## Densities of states near the Fermi level computed for crystals of space group P-6m2

For 11 crystals of space group P-6m2, the densities of states near the Fermi level were calculated at the SCAN level using VASP 6.6.1. The results are collected in the following table. All structures had been relaxed with PBE before these calculations were made. The mean atomic mass column is derived from the formula of each crystal, not calculated.

\begin{tabular}{lrr}
\hline
crystal & DOS within 0.2 eV of the Fermi level (states/eV per atom) & mean atomic mass (u) \\
\hline
Hf3GeSn2 & 0.42 & 140.92 \\
NiPdRu2Si2 & 0.61 & 70.57 \\
K2NCl & 0.76 & 31.91 \\
Na2NCl & 0.28 & 23.86 \\
Ni3Pd & 1.49 & 70.62 \\
Cd3Pb3B2C2 & 0.39 & 100.45 \\
NbCrC2 & 0.58 & 42.23 \\
Li2NCl & 0.15 & 15.83 \\
GaIr2Sb & 0.38 & 143.98 \\
Cr2CN & 0.46 & 32.50 \\
Mn6GaSn & 0.87 & 64.76 \\
\hline
\end{tabular}

No clear trend connects the mean atomic mass with the density of states near the Fermi level for these crystals. Consider Li2NCl 0.15 states/eV per atom, Na2NCl 0.28 states/eV per atom, K2NCl 0.76 states/eV per atom. Only one element is exchanged, each time for the next one down the group, and the density of states near the Fermi level rises every time.